The table lists the change in volume per atom and distance to the site's neighbours of 11 point defects in crystals that contain sulfur. I calculated all values with MACE-MPA-0+D3(BJ) in MACE 0.3.16.

| crystal | crystal structure | defect | change in volume (%) | mean distance to neighbours (Å) |
|---|---|---|---|---|
| ZnCdSeS | P3m1 | P-doped, cell of 32 atoms | −1.3 | 2.350 |
| GaIn3Se3S | P3m1 | Ge-doped, +3% biaxial strain in the (0001) plane, cell of 32 atoms | −0.5 | 2.565 |
| MgZn2Cd3S6 | P3m1 | Al-doped, cell of 36 atoms | −0.4 | 2.307 |
| W3MoSe6S2 | P3m1 | 4.17% As | −0.1 | 2.540 |
| GaInSeS | R3m | I-doped, cell of 28 atoms | 0.1 | 2.805 |
| AlInS3 | R-3 | 12.5% Cd | 0.2 | 2.696 |
| W3MoSe7S | P3m1 | Sb-doped, cell of 48 atoms | 0.2 | 2.738 |
| CuInS2 | P6_3/mmc | Cd-doped, cell of 32 atoms | 1.0 | 2.328 |
| WMo3Se5S3 | P3m1 | Cl-doped, cell of 36 atoms | 1.2 | 2.522 |
| ZnS | R3m | 6.67% Sb | 2.2 | 2.539 |
| WMoSe2S2 | P-6m2 | 25% Sb | 2.6 | 2.592 |

The largest distance to the site's neighbours in the table belongs to I-doped GaInSeS (2.805 Å), the smallest to Al-doped MgZn2Cd3S6 (2.307 Å). I see no clear connection between the distance to the site's neighbours and the change in volume per atom of these crystals. The distance to the site's neighbours hardly differs between W3MoSe6S2 with 4.17% As (2.540 Å) and ZnS with 6.67% Sb (2.539 Å), while the change in volume per atom does: −0.1 % against 2.2 %. I split the table into the 3 crystals that contain zinc and the others. The mean distance to the site's neighbours is 2.399 Å in the first group and 2.598 Å in the second.